# Band gaps of crystals of space group P-62m

Calculations with HSE06@PBE in GPAW give the band gaps of the 7 crystals of space group P-62m shown in the table. These calculations start from structures relaxed with PBE+D3(BJ). Note on the columns: the mean atomic mass is obtained from the formula, not from the calculations.

| crystal | mean atomic mass (u) | band gap (eV) |
|---|---|---|
| AlGa2B3As3N3 | 39 | 0.98 |
| Ga3Se3N | 66 | 2.02 |
| Al2GaB3P3N3 | 24 | 0.52 |
| BaCl2 | 69 | 5.85 |
| BaI2 | 130 | 3.82 |
| InB5N6 | 21 | 4.66 |
| AlB5N6 | 14 | 5.21 |

Reading down the band gap column, the largest value is that of BaCl2, 5.85 eV, and the smallest value is that of Al2GaB3P3N3, 0.52 eV. No clear trend connects the mean atomic mass with the band gap for these crystals. The mean band gap is 1.17 eV over the 3 crystals that contain gallium and 4.88 eV over the rest.